For 7 point defects in crystals that contain phosphorus, the maximum atomic spin moment and gap between filled and empty levels were computed with HSE06 using VASP 6.6.1, and the results are given in the table. The geometries come from an earlier relaxation with r2SCAN.

| crystal | crystal structure | defect | max. spin moment of an atom (μB) | gap between filled and empty levels (eV) |
|---|---|---|---|---|
| CdSiP2 | I-42d | V-doped, cell of 40 atoms | 2.48 | 1.325 |
| P | – | Ge-doped, sheet, cell of 32 atoms | 0.25 | 1.294 |
| AlIn3P4 | P-43m | P interstitial, cell of 33 atoms | 0.25 | 0.888 |
| Al5As2P3 | I-4m2 | Al-on-P antisite (site 1 of 2), cell of 50 atoms | 0.17 | 0.780 |
| Al2GaAsP2 | I-4m2 | 10% Pb | 0.11 | 0.486 |
| Al4Sb2AsP | R3m | Sb-on-Al antisite (next to 1 As and 3 P), cell of 32 atoms | 0.00 | 0.155 |
| In5As4P | R3m | P-on-In antisite (site 3 of 5), cell of 30 atoms | 0.00 | 0.060 |

The 4 crystals that contain arsenic have a mean maximum atomic spin moment of 0.07 μB, compared with 0.99 μB for the rest. Across the table, the gap between filled and empty levels is usually larger where the maximum atomic spin moment is larger.